# Calculated distance to the site's neighbours and change in volume per atom of arsenic-doped crystals

Using GPAW 26.7.0 with PBEsol, we calculated the distance to the site's neighbours and change in volume per atom of 13 arsenic-doped crystals. The table summarizes the values.

```json
[
  {"crystal": "SiC", "crystal structure": "zinc blende", "defect": "As-doped, cell of 54 atoms", "mean distance to neighbours (Å)": 2.20, "change in volume (%)": 2.609},
  {"crystal": "CoSi2", "crystal structure": "fluorite", "defect": "As-doped, cell of 24 atoms", "mean distance to neighbours (Å)": 2.32, "change in volume (%)": 0.893},
  {"crystal": "Si5C", "crystal structure": "P-6m2", "defect": "As-doped, cell of 36 atoms", "mean distance to neighbours (Å)": 2.35, "change in volume (%)": 0.631},
  {"crystal": "ZnS", "crystal structure": "R3m", "defect": "As-doped, −1% biaxial strain in the (111) plane, cell of 32 atoms", "mean distance to neighbours (Å)": 2.36, "change in volume (%)": 0.587},
  {"crystal": "Si5Ge6Sn", "crystal structure": "P3m1", "defect": "As-doped, cell of 48 atoms", "mean distance to neighbours (Å)": 2.46, "change in volume (%)": 0.196},
  {"crystal": "Si3Ge4Sn", "crystal structure": "Amm2", "defect": "As-doped, cell of 32 atoms", "mean distance to neighbours (Å)": 2.52, "change in volume (%)": 0.640},
  {"crystal": "SiGe4Sn", "crystal structure": "P2_1", "defect": "As-doped, cell of 36 atoms", "mean distance to neighbours (Å)": 2.55, "change in volume (%)": -0.548},
  {"crystal": "Si2Ge3Sn", "crystal structure": "I-4m2", "defect": "As-doped, +1% biaxial strain in the (001) plane, cell of 30 atoms", "mean distance to neighbours (Å)": 2.56, "change in volume (%)": 0.042},
  {"crystal": "FeSi", "crystal structure": "P2_13", "defect": "As-doped, cell of 32 atoms", "mean distance to neighbours (Å)": 2.57, "change in volume (%)": 0.841},
  {"crystal": "Ge3Sn", "crystal structure": "R3m", "defect": "As-doped, cell of 28 atoms", "mean distance to neighbours (Å)": 2.61, "change in volume (%)": 0.803},
  {"crystal": "CoGe", "crystal structure": "P2_13", "defect": "As-doped, cell of 32 atoms", "mean distance to neighbours (Å)": 2.63, "change in volume (%)": 0.177},
  {"crystal": "GeSn2Te2Se", "crystal structure": "P3m1", "defect": "As-doped, cell of 24 atoms", "mean distance to neighbours (Å)": 2.86, "change in volume (%)": -2.300},
  {"crystal": "Pb4SeS3", "crystal structure": "R-3m", "defect": "As-doped, cell of 32 atoms", "mean distance to neighbours (Å)": 2.94, "change in volume (%)": -0.962}
]
```

The largest change in volume per atom in the table belongs to As-doped SiC (2.609 %), and the smallest belongs to As-doped GeSn2Te2Se (-2.300 %). In most cases, a larger distance to the site's neighbours goes together with a smaller change in volume per atom. One exception: As-doped FeSi has a larger distance to the site's neighbours than As-doped ZnS (2.57 Å against 2.36 Å), while the change in volume per atom of As-doped FeSi is larger (0.841 % against 0.587 %). Averaged over the 8 crystals that contain silicon, the change in volume per atom is 0.663 %, compared with -0.339 % for the rest.